## Table of density of states near the Fermi level and work function for films that contain silicon

We consider 6 films that contain silicon. Their density of states near the Fermi level and work function were computed in the unnamed plane-wave code at the HISS level and are listed below. The geometries were not relaxed with the same method. They had been relaxed with r2SCAN in advance.

| crystal | crystal structure | film | DOS within 0.2 eV of the Fermi level (states/eV per atom) | work function (eV) |
|---|---|---|---|---|
| FeSi(110) | CsCl type | 17.4 Å | 0.15 | 4.767 |
| VSi2(11-20) | P6_222 | 7.5 Å | 0.34 | 4.498 |
| NbWSi2C4(11-20) | P3m1 | 6.3 Å | 0.14 | 4.360 |
| TiRu2Si(110) | Heusler | 10.5 Å | 0.24 | 4.228 |
| Zr3Ti3SiGe2(10-10) | P-62m | 12.1 Å | 0.48 | 3.466 |
| Hf2Si(100) | I4/mcm | 6.5 Å | 0.45 | 2.740 |

Of all entries, Zr3Ti3SiGe2(10-10) has the highest density of states near the Fermi level (0.48 states/eV per atom). At the other end stands NbWSi2C4(11-20), with 0.14 states/eV per atom. An inverse trend is visible. Crystals with a larger work function mostly show a lower density of states near the Fermi level. Not every pair follows this. FeSi(110) has a work function of 4.767 eV, and NbWSi2C4(11-20) one of 4.360 eV. The density of states near the Fermi level of FeSi(110) is higher, however, at 0.15 states/eV per atom compared with 0.14 states/eV per atom.